This memo covers 12 point defects in crystals that contain phosphorus. For each, change in volume per atom and distance to the site's neighbours were calculated with r2SCAN, using VASP.

```
crystal     crystal structure                      defect  change in volume (%)  mean distance to neighbours (Å)
Nb2AsP                     Pc  Ti-doped, cell of 32 atoms                  -0.2                            2.570
AlInB2P4                 Amm2  Si-doped, cell of 32 atoms                  -0.8                            2.272
Al7InP4N4                  Cm                    7.14% Ge                   0.7                            1.978
In3AsP2                I4/mmm  Al-doped, cell of 30 atoms                  -1.4                            2.622
RuP2                     Pnnm                      25% Ge                   4.6                            2.466
B6P                      R-3m  Pb-doped, cell of 28 atoms                   5.9                            2.143
In5As2P2N                 R3m                      25% Se                   2.7                            2.727
Al5GaSb2P4                 Cm                      20% Mg                   1.1                            2.656
ZrCuSiP                P4/nmm  Fe-doped, cell of 32 atoms                  -0.1                            2.467
InP               zinc blende  Ta-doped, cell of 32 atoms                  -0.5                            2.450
AlIn3As2P2               Pmm2   N-doped, cell of 32 atoms                  -2.9                            2.230
LiZnP            half-Heusler                      25% Ga                   3.5                            2.535
```

Pb-doped B6P has the largest change in volume per atom in the table, at 5.9 %. N-doped AlIn3As2P2 has the smallest, at -2.9 %. In this table the distance to the site's neighbours and the change in volume per atom show no clear relation.

With 2.466 Å and 2.450 Å, RuP2 with 25% Ge and Ta-doped InP match in distance to the site's neighbours. In change in volume per atom they differ, at 4.6 % and -0.5 %. For crystals that contain indium (6 of them), the average change in volume per atom is -0.4 %. For the others it is 2.5 %.